**Crystals of space group P4mm that contain selenium and their calculated longitudinal speed of sound, elastic constant C33, density and elastic constant C11**

We list 6 crystals of space group P4mm that contain selenium in the table below. Each row shows the longitudinal speed of sound, elastic constant C33, density and elastic constant C11 of one crystal. These values were computed with PET-OMAD-S in UPET 0.3.1.

```
crystal     longitudinal speed of sound (km/s)  C33 (GPa)  density (g/cm³)  C11 (GPa)
Zr2Si2SeS                                 6.24     167.49            5.603      218.3
Li2Cu2TeSe                                3.53      64.86            5.650      106.1
WSeO6                                     5.79      65.98            5.723      329.7
Cu3Se2                                    3.90     122.31            7.191      119.6
Cu2Ag2TeSe                                3.15     102.98            8.384      107.1
Hf2Si2SeS                                 5.22     175.27            8.571      232.5
```

Among these crystals, the longitudinal speed of sound is highest for Zr2Si2SeS (6.24 km/s). It is lowest for Cu2Ag2TeSe (3.15 km/s). In most cases, the crystal with the higher elastic constant C11 also has the higher longitudinal speed of sound. Compare WSeO6 with Zr2Si2SeS. The elastic constant C11 is higher for WSeO6 (329.7 GPa against 218.3 GPa). The longitudinal speed of sound is lower for WSeO6 (5.79 km/s against 6.24 km/s). This runs against the tendency. The 3 crystals that contain copper have a mean longitudinal speed of sound of 3.53 km/s. The remaining crystals have a mean of 5.75 km/s.